Using PBEsol in the unnamed code, the distance to the site's neighbours, change in volume per atom and gap between filled and empty levels were calculated for 8 sulfur-doped crystals, and the results are tabulated below.

| crystal | crystal structure | defect | mean distance to neighbours (Å) | change in volume (%) | gap between filled and empty levels (eV) |
|---|---|---|---|---|---|
| CaPdBN | P4/nmm | S-doped, cell of 32 atoms | 1.866 | 2.50 | 0.00 |
| LuVO4 | I4_1/amd | S-doped, cell of 36 atoms | 2.046 | 2.80 | 2.17 |
| Bi2SiO5 | Cmc2_1 | S-doped, cell of 32 atoms | 2.066 | 3.79 | 2.42 |
| BiVO4 | I4_1/amd | S-doped, cell of 36 atoms | 2.099 | 3.23 | 2.26 |
| Sr3V2O8 | R-3m | S-doped, cell of 52 atoms | 2.142 | 2.75 | 3.02 |
| AuO | P2_1/c | S-doped, cell of 32 atoms | 2.260 | 2.05 | 0.20 |
| Al4GaSb5 | Imm2 | S-doped, cell of 30 atoms | 2.485 | −1.75 | 0.00 |
| Ga4SnSb2Se | I-42m | S-doped, cell of 32 atoms | 2.507 | −1.03 | 0.00 |

The change in volume per atom and the distance to the site's neighbours broadly run in opposite directions: crystals with a larger change in volume per atom generally have a smaller distance to the site's neighbours. Compare S-doped BiVO4 with S-doped CaPdBN: the change in volume per atom is 3.23 % against 2.50 %, so larger for S-doped BiVO4, while the distance to the site's neighbours of S-doped BiVO4 is larger, 2.099 Å against 1.866 Å.